## Table of change in volume per atom and distance to the site's neighbours: point defects in crystals that contain aluminium

Below are change in volume per atom and distance to the site's neighbours for 7 point defects in crystals that contain aluminium. The values come from SCAN calculations run in VASP 6.6.1.

```json
[
  {"crystal": "MnAl6", "crystal structure": "Cmcm", "defect": "Ru-doped, cell of 28 atoms", "change in volume (%)": 0.9, "mean distance to neighbours (Å)": 2.58},
  {"crystal": "Al2GaIn3P6", "crystal structure": "P3m1", "defect": "16.7% Sn", "change in volume (%)": 4.4, "mean distance to neighbours (Å)": 2.78},
  {"crystal": "Al2Cu", "crystal structure": "I4/mcm", "defect": "25% Pt", "change in volume (%)": 2.4, "mean distance to neighbours (Å)": 2.55},
  {"crystal": "Ga3AlN4", "crystal structure": "P-43m", "defect": "Mg-doped, cell of 32 atoms", "change in volume (%)": 1.6, "mean distance to neighbours (Å)": 2.04},
  {"crystal": "Al5InP6", "crystal structure": "C222", "defect": "Te-doped, cell of 24 atoms", "change in volume (%)": 2.5, "mean distance to neighbours (Å)": 2.71},
  {"crystal": "AlCo", "crystal structure": "CsCl type", "defect": "Ir-doped, cell of 32 atoms", "change in volume (%)": 1.3, "mean distance to neighbours (Å)": 2.49},
  {"crystal": "Al2Ru", "crystal structure": "I4/mmm", "defect": "Ge-doped, cell of 48 atoms", "change in volume (%)": 0.1, "mean distance to neighbours (Å)": 2.79}
]
```

- Al2GaIn3P6 with 16.7% Sn has the largest change in volume per atom in the table, 4.4 %. Ge-doped Al2Ru has the smallest, 0.1 %.
- In this table, distance to the site's neighbours and change in volume per atom show no clear relation.
- The distance to the site's neighbours of Al2GaIn3P6 with 16.7% Sn (2.78 Å) hardly differs from that of Ge-doped Al2Ru (2.79 Å). Their change in volume per atom, at 4.4 % and 0.1 %, differs a good deal.